Table of mean nearest-neighbour distance and work function: films that contain caesium

Using Quantum ESPRESSO 7.5, the mean nearest-neighbour distance and work function of 8 films that contain caesium were calculated with PBEsol. The results are set out in the table below.

| crystal | crystal structure | film | mean nearest-neighbour distance (Å) | work function (eV) |
|---|---|---|---|---|
| Cs2K(001) | – | 8 Å, Cs at the surface | 4.950 | 2.002 |
| Cs2Sr9(311) | – | 8 Å, Cs at the surface | 4.112 | 2.093 |
| CsK3(110) | P4/mmm | 7.6 Å | 4.486 | 2.202 |
| CsK(101) | P4/mmm | 11.7 Å | 4.764 | 2.243 |
| CsZrBr3(10-10) | P6_3/mmc | 13.8 Å | 2.927 | 2.674 |
| CsC8(10-10) | P6/mmm | 17.2 Å | 1.617 | 2.862 |
| Cs2NbCuSe4(100) | Fddd | 4.3 Å | 2.651 | 3.550 |
| Cs2WCl6(110) | Fm-3m | 7.2 Å | 2.605 | 4.180 |

The largest work function in the table belongs to Cs2WCl6(110), at 4.180 eV, and the smallest to Cs2K(001), at 2.002 eV. As a rule, though not always, the crystals whose mean nearest-neighbour distance is larger are those whose work function is smaller. Compare CsK(101) with Cs2Sr9(311). The mean nearest-neighbour distance of CsK(101) is 4.764 Å, that of Cs2Sr9(311) 4.112 Å, and yet the work function of CsK(101) (2.243 eV) is larger than that of Cs2Sr9(311) (2.093 eV).